## A survey of net spin moment per atom and degree of spin polarisation near the Fermi level in crystals that contain silicon

For 8 crystals that contain silicon, we collect here the net spin moment per atom and degree of spin polarisation near the Fermi level as calculated with vdW-DF-C09 using SIESTA 5.4.2. The structures used here come from a prior relaxation with PBE.

```
crystal      structure  net moment per atom (μB)  degree of spin polarisation (%)
LaCoSi          P4/nmm                       0.1                               23
VNiSi            P-62m                       0.2                               20
CoNi2Pt3Si3       P3m1                       0.2                               63
VRuSi            P-62m                       0.2                               18
CoNi2Ir3Si3       P3m1                       0.3                               16
VPtSi            P-62m                       0.4                               19
VPdSi            P-62m                       0.4                               27
VIrSi            P-62m                       0.4                               32
```

The highest degree of spin polarisation near the Fermi level in the table belongs to CoNi2Pt3Si3 (63 %), and the lowest to CoNi2Ir3Si3 (16 %). No obvious connection between the net spin moment per atom and the degree of spin polarisation near the Fermi level emerges from these values. The series VNiSi 20 %, VPdSi 27 %, VPtSi 19 % shows no steady trend in the degree of spin polarisation near the Fermi level as one element moves down its group.